Table of formation energy, density and mean nearest-neighbour distance for crystals that contain niobium

We calculated the formation energy, density and mean nearest-neighbour distance of 10 crystals that contain niobium with SevenNet-0 in SevenNet 0.13.0, and the table summarizes the results. The mean atomic mass is included for reference. It is fixed by the formula, not computed.

| crystal | structure | mean atomic mass (u) | formation energy (eV/atom) | density (g/cm³) | mean nearest-neighbour distance (Å) |
|---|---|---|---|---|---|
| CaNbO3 | cubic perovskite | 36.20 | −2.675 | 4.531 | 2.192 |
| Na2Li2Ta3NbO12 | R3 | 44.38 | −2.641 | 6.269 | 1.994 |
| K2LaScNb4O12 | I4/mmm | 41.28 | −2.574 | 5.146 | 2.177 |
| KNbO3 | R-3 | 36.00 | −2.461 | 3.762 | 2.074 |
| NbO | Pm-3m | 54.45 | −1.974 | 6.999 | 2.132 |
| TaNb2N3 | P-3m1 | 68.13 | −0.922 | 10.087 | 2.162 |
| NbVN2 | P4/mmm | 42.97 | −0.911 | 7.101 | 2.154 |
| Nb2AsP | Cm | 72.93 | −0.792 | 7.065 | 2.555 |
| Nb6AlSb | Pm-3 | 88.27 | −0.235 | 8.031 | 2.663 |
| Nb2Ni | I4/mcm | 81.50 | −0.197 | 8.517 | 2.588 |

Crystals with a higher mean atomic mass mostly have a higher density as well, though this is a tendency and not a strict rule. NbO and NbVN2 go against this trend. NbO has the higher mean atomic mass of the two (54.45 u against 42.97 u), yet its density (6.999 g/cm³) is lower than that of NbVN2 (7.101 g/cm³). Averaged over the 5 crystals that contain oxygen, the density is 5.341 g/cm³. For the remaining crystals the mean is 8.160 g/cm³.